## Films that contain nickel compared by work function and density of states near the Fermi level

The table below lists the calculated work function and density of states near the Fermi level of 7 films that contain nickel. All values were obtained with rVV10 in VASP. Before these calculations, all structures were relaxed with PBE.

| crystal | crystal structure | film | work function (eV) | DOS within 0.2 eV of the Fermi level (states/eV per atom) |
|---|---|---|---|---|
| SrNi2As2(101) | I4/mmm | 7.7 Å | 4.43 | 0.56 |
| NiRu5(100) | Pmn2_1 | 8.1 Å | 4.79 | 1.55 |
| NiPd2IrGe2(010) | P2_1/m | 7.5 Å | 5.00 | 0.51 |
| Hf2NiRu(110) | Heusler | 4.5 Å | 4.03 | 0.80 |
| VCo2NiSi2(100) | Pmn2_1 | 5.4 Å | 4.91 | 0.96 |
| NiPtSi2(010) | Pmc2_1 | 17.6 Å | 4.89 | 0.45 |
| Fe3Ni2Sb10(001) | – | 8 Å, Ni at the surface | 4.58 | 0.88 |

The largest work function in the table belongs to NiPd2IrGe2(010), at 5.00 eV, and the smallest to Hf2NiRu(110), at 4.03 eV. For these crystals, knowing the density of states near the Fermi level says little about the work function.